Work function, density of states near the Fermi level and surface energy for a set of films that contain nitrogen

Table contents: work function, density of states near the Fermi level and surface energy of 10 films that contain nitrogen, from PBE calculations performed with CP2K 2026.2.

\begin{tabular}{lrrrrr}
\hline
crystal & crystal structure & film & work function (eV) & DOS within 0.2 eV of the Fermi level (states/eV per atom) & surface energy (J/m²) \\
\hline
Ti2N(100) & rutile & 7.4 Å & 3.10 & 1.191 & 2.71 \\
Zr2Ti3N5(100) & C2/m & 4.5 Å & 3.73 & 0.469 & 2.66 \\
VWN2(100) & Imm2 & 5.7 Å & 4.46 & 0.688 & 2.62 \\
Ti3CN2(001) & Immm & 18.2 Å & 2.95 & 0.377 & 2.60 \\
Hf4CN(100) & Cmmm & 15.2 Å & 3.68 & 0.568 & 2.53 \\
Zr2CN(10-10) & P-3m1 & 11.2 Å & 2.89 & 0.527 & 2.35 \\
TaN(10-10) & NiAs type & 10.1 Å & 4.60 & 0.309 & 1.81 \\
Hf2TiN3(110) & I4/mmm & 8.9 Å & 2.27 & 0.417 & 1.60 \\
VN(110) & zinc blende & 13.8 Å & 4.63 & 0.875 & 1.41 \\
ZrTiNbN3(010) & Imm2 & 4.4 Å & 2.70 & 0.497 & 1.26 \\
\hline
\end{tabular}

No correlation between density of states near the Fermi level and work function can be identified from these values.